**Mean nearest-neighbour distance and maximum zone-centre phonon frequency without LO shift for crystals that contain ruthenium**

For 13 crystals that contain ruthenium, UPET 0.3.1 calculations at the PET-OMat-S level give the mean nearest-neighbour distance and maximum zone-centre phonon frequency without LO shift shown below. Mean atomic masses are fixed by the formulas and need no calculation.

| crystal | structure | mean atomic mass (u) | mean nearest-neighbour distance (Å) | max. phonon at Γ, no LO shift (cm⁻¹) |
|---|---|---|---|---|
| Ta2RuN3 | P-6 | 84 | 2.057 | 717 |
| KGdRu2S6 | P4/mmm | 59 | 2.490 | 596 |
| Ti2RuSi2 | P4/mbm | 51 | 2.465 | 461 |
| Fe3RuSi4 | R3 | 48 | 2.295 | 457 |
| NiPt2RuSi4 | Pm | 83 | 2.399 | 445 |
| ZnRuP2 | R3m | 57 | 2.276 | 398 |
| Al3CuRu2 | Cmmm | 58 | 2.555 | 381 |
| Al3Ru2 | P-3m1 | 57 | 2.515 | 358 |
| AlNi2Ru | Heusler | 61 | 2.524 | 281 |
| NiRuGe2 | P4/mmm | 76 | 2.586 | 247 |
| TaInCoRu | P4mm | 114 | 2.678 | 223 |
| Ru3Ge | Cu3Au type | 94 | 2.717 | 210 |
| GaRu3 | Fm-3m | 93 | 2.642 | 199 |

As maximum zone-centre phonon frequency without LO shift rises, mean nearest-neighbour distance mostly falls. Compare KGdRu2S6 with ZnRuP2. With 596 cm⁻¹, KGdRu2S6 has the higher maximum zone-centre phonon frequency without LO shift (against 398 cm⁻¹), yet its mean nearest-neighbour distance of 2.490 Å is larger than the 2.276 Å of ZnRuP2.